Results for vanadium-doped crystals that contain carbon: distance to the site's neighbours, substitution energy and change in volume per atom

Calculated distance to the site's neighbours, substitution energy and change in volume per atom (method PET-OMat-S, code UPET) are tabulated for 13 vanadium-doped crystals that contain carbon.

| crystal | crystal structure | defect | mean distance to neighbours (Å) | substitution energy (eV) | change in volume (%) |
|---|---|---|---|---|---|
| CrC | rock salt | V-doped, cell of 32 atoms | 2.0526 | -1.05 | 0.41 |
| Zr2W2C3 | R3m | V-doped, cell of 28 atoms | 2.0529 | -0.53 | -0.55 |
| HfTi3C2N2 | Pm | V-doped, cell of 32 atoms | 2.1444 | 1.25 | -0.64 |
| Ti4C3N | Pm-3m | V-doped, cell of 32 atoms | 2.1364 | 1.13 | -0.70 |
| Ti2GeC | P6_3/mmc | V-doped, cell of 32 atoms | 2.0665 | 0.68 | -0.73 |
| Ta2NbC2 | R-3m | V-doped, cell of 35 atoms | 2.0763 | 0.44 | -0.84 |
| Zr2Ta5C7 | C2/m | V-doped, cell of 28 atoms | 2.2421 | 0.84 | -0.95 |
| HfTaC2 | R-3m | V-doped, cell of 28 atoms | 2.2221 | 0.94 | -1.04 |
| HfTiC | Cmmm | V-doped, cell of 24 atoms | 2.0897 | 0.24 | -1.07 |
| Ti2Si3C5 | P3m1 | V-doped, cell of 30 atoms | 1.9253 | 0.39 | -1.13 |
| NbWSi3C5 | P3m1 | V-doped, cell of 40 atoms | 1.9717 | -0.39 | -1.18 |
| TaSiC2 | P3m1 | V-doped, cell of 36 atoms | 2.0002 | -0.01 | -1.23 |
| TaNbC2 | R-3m | V-doped, cell of 28 atoms | 2.2075 | 0.43 | -1.24 |

The distance to the site's neighbours ranges from 1.9253 Å for V-doped Ti2Si3C5 to 2.2421 Å for V-doped Zr2Ta5C7. Across the table, substitution energy and distance to the site's neighbours largely rise together. The trend does not hold for V-doped Ti2Si3C5 compared with V-doped Zr2W2C3. With a substitution energy of 0.39 eV against -0.53 eV, V-doped Ti2Si3C5 still has the smaller distance to the site's neighbours, 1.9253 Å against 2.0529 Å. The 3 crystals that contain silicon have a mean distance to the site's neighbours of 1.9657 Å. For the others, the mean is 2.1290 Å.

Charge state: neutral. Reservoir for exchanged atoms: the pure elements.